**Computed change in volume per atom and maximum gap near the Fermi level for point defects in crystals that contain silicon**

For 14 point defects in crystals that contain silicon, the table gives the change in volume per atom and maximum gap near the Fermi level. The calculations used PBE as implemented in VASP.

```
crystal,crystal structure,defect,change in volume (%),max. gap near the Fermi level (eV)
Si3Ge2O10,C2,"Al-doped, cell of 30 atoms",2.6,4.4
Na2AlInSi4O12,C2,"Li-doped, cell of 40 atoms",-0.8,4.2
SiO2,P3_221,"N-doped, cell of 27 atoms",0.7,4.0
ZrSiO4,I4_1/a,25% In,1.7,3.9
Si3N4,I-43d,"Ga-doped, cell of 28 atoms",2.2,3.9
SiGeO4,Cmmm,"In-doped, +1.6% biaxial strain in the (001) plane, cell of 24 atoms",2.7,2.5
SiGe3O8,P2/m,8.33% Al,-0.2,2.1
Si5GeN8,R-3m,"Ce-doped, cell of 56 atoms",3.6,1.7
SiGe3N4O2,P1,"C-doped, cell of 30 atoms",1.2,1.6
SiC,R3m,4.76% N,-0.6,1.6
Mg2SiGeN4,Pc,"Bi-doped, cell of 32 atoms",5.5,1.3
SiSnC2,P3m1,12.5% B,-2.0,1.2
Si,P6_3/mmc,"Bi-doped, cell of 36 atoms",2.1,0.3
Si3Ge5,P3m1,"Sb-doped, cell of 32 atoms",2.8,0.2
```

The maximum gap near the Fermi level shows no clear trend with the change in volume per atom. Crystals that contain nitrogen (4 of them) have a mean change in volume per atom of 3.1 %, compared with 0.9 % for the others. Of all entries, Bi-doped Mg2SiGeN4 has the largest change in volume per atom (5.5 %). SiSnC2 with 12.5% B has the smallest (-2.0 %).